The table below lists density and degree of spin polarisation near the Fermi level for 9 crystals that contain nickel, calculated with PBEsol in GPAW.

| crystal | density (g/cm³) | degree of spin polarisation (%) |
|---|---|---|
| LuNi5 (P6/mmm) | 10.2 | 18.7 |
| MnNiPtGe (F-43m) | 11.9 | 20.7 |
| ZrTl2NiTe4 (I-42m) | 7.8 | 16.8 |
| FeCoNiPd (P2/m) | 9.8 | 67.5 |
| Ni2PdPt (I-4m2) | 13.6 | 65.1 |
| Co5NiIr2 (C2/m) | 13.3 | 30.6 |
| NaNiTe2 (C2/c) | 5.6 | 18.7 |
| ZnCrFeNi (P4mm) | 7.9 | 5.1 |
| MnInNiIr (F-43m) | 12.2 | 25.2 |

Broadly, a higher density comes with a higher degree of spin polarisation near the Fermi level in this table, although the pattern is not strict. For MnInNiIr and FeCoNiPd the order is different: MnInNiIr has the higher density (12.2 g/cm³ versus 9.8 g/cm³), while its degree of spin polarisation near the Fermi level (25.2 %) is lower than that of FeCoNiPd (67.5 %). Ni2PdPt has the highest density here, at 13.6 g/cm³, and NaNiTe2 the lowest, at 5.6 g/cm³.